## Minimum direct gap and electron affinity of single layers

MS2 calculations in GPAW 26.7.0 supplied the minimum direct gap and electron affinity of the 20 single layers in the following table. The structures used here come from an earlier relaxation carried out with PBEsol.

| crystal | minimum direct gap (eV) | electron affinity (eV) |
|---|---|---|
| PbSe | 1.286 | 3.13 |
| SnSe | 0.821 | 3.38 |
| As | 0.691 | 3.74 |
| MoTe2 | 1.216 | 3.79 |
| WS2 | 2.001 | 3.84 |
| MoSe2 | 1.570 | 3.89 |
| P | 1.267 | 3.98 |
| SnBr2 | 2.856 | 4.09 |
| WMoS4 | 1.839 | 4.12 |
| GeBi2Te4 | 1.215 | 4.19 |
| MoS2 | 1.795 | 4.30 |
| SnBi2Te4 | 0.898 | 4.35 |
| Bi2Se3 | 1.383 | 4.37 |
| PbBi2Te4 | 1.234 | 4.38 |
| Hf3SeS5 | 1.936 | 5.12 |
| Zr4Se3S5 | 1.012 | 5.24 |
| TiIN | 0.157 | 5.31 |
| HfTiSe2S2 | 0.333 | 5.51 |
| TiS2 | 1.391 | 6.02 |
| ZrSnS4 | 1.372 | 6.17 |

Whether the electron affinity is high or low tells little about the minimum direct gap of these crystals. For the 3 crystals that contain titanium, the mean minimum direct gap comes to 0.627 eV. The remaining crystals average 1.435 eV. Of the crystals in the table, SnBr2 has the largest minimum direct gap, at 2.856 eV, and TiIN the smallest, at 0.157 eV.